# Computed work function and surface energy for films with (110) faces

Calculations with PBEsol in VASP gave the work function and surface energy of 11 films with (110) faces, which are collected in the table below.

| crystal | crystal structure | film | work function (eV) | surface energy (J/m²) |
|---|---|---|---|---|
| NbAs2(110) | C2/m | 9.3 Å | 5.0 | 1.5 |
| Co2Pd(110) | I4/mmm | 9.2 Å | 4.9 | 2.3 |
| Al2CoAg(110) | P4/mmm | 6.1 Å | 4.8 | 1.7 |
| FeNi(110) | P4/mmm | 6.9 Å | 4.6 | 2.7 |
| W3Mo4(110) | C2/m | 4.3 Å | 4.5 | 3.4 |
| TaC(110) | rock salt | 6.3 Å | 4.3 | 3.6 |
| MgCuSn(110) | half-Heusler | 6.5 Å | 4.2 | 1.0 |
| Li2AlAg(110) | F-43m | 11.0 Å | 3.9 | 1.0 |
| Li2GaRh(110) | F-43m | 8.4 Å | 3.7 | 1.2 |
| Na3Bi(110) | Fm-3m | 13.4 Å | 3.5 | 0.4 |
| Sr(110) | bcc | 16.5 Å | 2.5 | 0.4 |

On the whole, where the surface energy was higher, the work function was larger too. Compared with NbAs2(110), TaC(110) had a higher surface energy, 3.6 J/m² against 1.5 J/m², and yet a smaller work function, 4.3 eV against 5.0 eV, contrary to the tendency.